### Computed maximum zone-centre phonon frequency without LO shift, density and minimum optical phonon frequency for crystals of space group Amm2

Calculated values of the maximum zone-centre phonon frequency without LO shift, density and minimum optical phonon frequency for 8 crystals of space group Amm2 are summarized below. The calculations used PBE as implemented in VASP 6.6.1.

```json
[
  {"crystal": "SnPbO3", "max. phonon at Γ, no LO shift (cm⁻¹)": 606, "density (g/cm³)": 8.64, "min. optical phonon at Γ (cm⁻¹)": -54.81},
  {"crystal": "YbZrSi2", "max. phonon at Γ, no LO shift (cm⁻¹)": 376, "density (g/cm³)": 6.69, "min. optical phonon at Γ (cm⁻¹)": 125.21},
  {"crystal": "ZrGeO3", "max. phonon at Γ, no LO shift (cm⁻¹)": 599, "density (g/cm³)": 4.84, "min. optical phonon at Γ (cm⁻¹)": -219.97},
  {"crystal": "AlIn3Sb2P2", "max. phonon at Γ, no LO shift (cm⁻¹)": 338, "density (g/cm³)": 4.75, "min. optical phonon at Γ (cm⁻¹)": 35.03},
  {"crystal": "SnPN3", "max. phonon at Γ, no LO shift (cm⁻¹)": 1049, "density (g/cm³)": 4.52, "min. optical phonon at Γ (cm⁻¹)": -48.44},
  {"crystal": "Ga4AsP3", "max. phonon at Γ, no LO shift (cm⁻¹)": 343, "density (g/cm³)": 4.31, "min. optical phonon at Γ (cm⁻¹)": 71.13},
  {"crystal": "MgCd3S4", "max. phonon at Γ, no LO shift (cm⁻¹)": 314, "density (g/cm³)": 4.02, "min. optical phonon at Γ (cm⁻¹)": 42.37},
  {"crystal": "Na4SeS", "max. phonon at Γ, no LO shift (cm⁻¹)": 247, "density (g/cm³)": 2.54, "min. optical phonon at Γ (cm⁻¹)": -75.60}
]
```

In general, the density is higher where the maximum zone-centre phonon frequency without LO shift is higher, with some exceptions. SnPN3 runs against this trend. Its maximum zone-centre phonon frequency without LO shift is higher than that of YbZrSi2 (1049 cm⁻¹ against 376 cm⁻¹), yet its density is lower (4.52 g/cm³ against 6.69 g/cm³). For SnPbO3 and ZrGeO3, the maximum zone-centre phonon frequency without LO shift is nearly the same, 606 cm⁻¹ and 599 cm⁻¹, whereas the density differs clearly, 8.64 g/cm³ compared with 4.84 g/cm³. The highest density in the table belongs to SnPbO3 (8.64 g/cm³), and the lowest to Na4SeS (2.54 g/cm³). The table reports imaginary phonon frequencies as negative values. Any such value implies that the structure is unstable in its present form.